Density and lattice parameter a of crystals of space group Pmn2_1 that contain silicon

Below are 9 crystals of space group Pmn2_1 that contain silicon. For each one the table gives the density and lattice parameter a, as calculated with AM05 in SIESTA.

```
crystal,density (g/cm³),a (Å)
NiPtSi2,9.6,3.47
TiPtSi2,8.2,3.54
ZrVSi2,5.5,3.69
PdPtSi2,10.1,3.51
HfVSi2,8.0,3.68
ScVSi2,4.2,3.59
SiPbO4,7.5,3.05
CoPtSi2,9.8,3.40
HfPtSi2,11.7,4.08
```

No clear pattern connects density with lattice parameter a across the table. The table spans lattice parameter a values from 3.05 Å for SiPbO4 up to 4.08 Å for HfPtSi2.